Each row is one of 10 films with (100) faces, and the columns give its minimum direct gap and electron affinity as calculated with PBE+D3(BJ) using GPAW. The crystal structures were relaxed beforehand with another method, PBE.

| crystal | crystal structure | film | minimum direct gap (eV) | electron affinity (eV) |
|---|---|---|---|---|
| GaIn2P3(100) | I-4m2 | 6.1 Å | 0.945 | 4.655 |
| AlGaO3(100) | C2/m | 5.9 Å | 2.991 | 3.855 |
| LiBeP(100) | P4/nmm | 9.0 Å | 1.592 | 3.110 |
| BaCdSbF(100) | P4/nmm | 9.3 Å | 0.834 | 2.381 |
| NaBiS2(100) | Fdd2 | 10.2 Å | 1.074 | 3.890 |
| Li2AgSb(100) | Cmcm | 12.1 Å | 0.435 | 2.886 |
| Al3AsN2(100) | Imm2 | 8.2 Å | 1.547 | 3.654 |
| BiSbSe3(100) | Pnma | 5.8 Å | 1.243 | 4.246 |
| Ga2AsP(100) | Pmn2_1 | 4.0 Å | 1.987 | 3.561 |
| Ga2SbP(100) | Pmn2_1 | 8.3 Å | 1.595 | 3.833 |

The electron affinity ranges from 2.381 eV for BaCdSbF(100) up to 4.655 eV for GaIn2P3(100). The minimum direct gap does not follow the electron affinity in any clear way here. Compare AlGaO3(100) and Ga2SbP(100): the electron affinity is almost equal (3.855 eV against 3.833 eV), while the minimum direct gap is 2.991 eV against 1.595 eV.